## Table of density of states near the Fermi level and work function for films with (110) faces

The table lists the density of states near the Fermi level and work function of 11 films with (110) faces, calculated with LDA in GPAW. We relax all structures with r2SCAN before these calculations.

| crystal | crystal structure | film | DOS within 0.2 eV of the Fermi level (states/eV per atom) | work function (eV) |
|---|---|---|---|---|
| Al2RhIr(110) | P4/mmm | 4.2 Å | 0.65 | 5.20 |
| VWSi4(110) | C2/m | 8.8 Å | 0.59 | 5.13 |
| Cr2In(110) | I4/mmm | 6.4 Å | 1.12 | 4.84 |
| Mo(110) | bcc | 15.5 Å | 0.76 | 4.83 |
| AuSn(110) | CsCl type | 9.9 Å | 0.46 | 4.59 |
| LiPd2Sn(110) | Heusler | 8.9 Å | 0.40 | 4.50 |
| Li2CdGe(110) | Heusler | 6.7 Å | 0.42 | 4.05 |
| ScZn(110) | CsCl type | 14.0 Å | 1.15 | 4.04 |
| TiMoN(110) | I4_1md | 7.4 Å | 0.89 | 3.82 |
| LiAg(110) | CsCl type | 8.9 Å | 0.31 | 3.60 |
| Sc6As2S(110) | C2/m | 10.6 Å | 1.38 | 3.54 |

The density of states near the Fermi level gives no useful indication of the work function here. The density of states near the Fermi level ranges from 0.31 states/eV per atom for LiAg(110) up to 1.38 states/eV per atom for Sc6As2S(110).